Table of mean nearest-neighbour distance, density and minimum direct gap for crystals of space group P-1

Using the unnamed code with r2SCAN, I obtained mean nearest-neighbour distance, density and minimum direct gap for 9 crystals of space group P-1. These are listed in the table.

```
crystal	mean nearest-neighbour distance (Å)	density (g/cm³)	minimum direct gap (eV)
Sc8Al2GaInN12	2.175	4.903	1.2
RuP3	2.228	5.263	1.3
RuP4	2.212	4.787	1.6
CsKTl2O2	2.493	6.379	1.8
TaVO5	1.791	6.678	2.2
NbAsO4	1.811	4.650	2.6
LiGaMo2O8	1.798	4.215	4.0
RbKAs2F12	1.887	3.609	6.6
Al2SiO5	1.717	3.667	6.7
```

- The highest density in the table belongs to TaVO5 (6.678 g/cm³), the lowest to RbKAs2F12 (3.609 g/cm³).
- Crystals with a larger minimum direct gap mostly have a lower density.
- This does not hold for TaVO5 and Sc8Al2GaInN12. Although TaVO5 has the larger minimum direct gap (2.2 eV against 1.2 eV), its density of 6.678 g/cm³ is higher than that of Sc8Al2GaInN12, 4.903 g/cm³.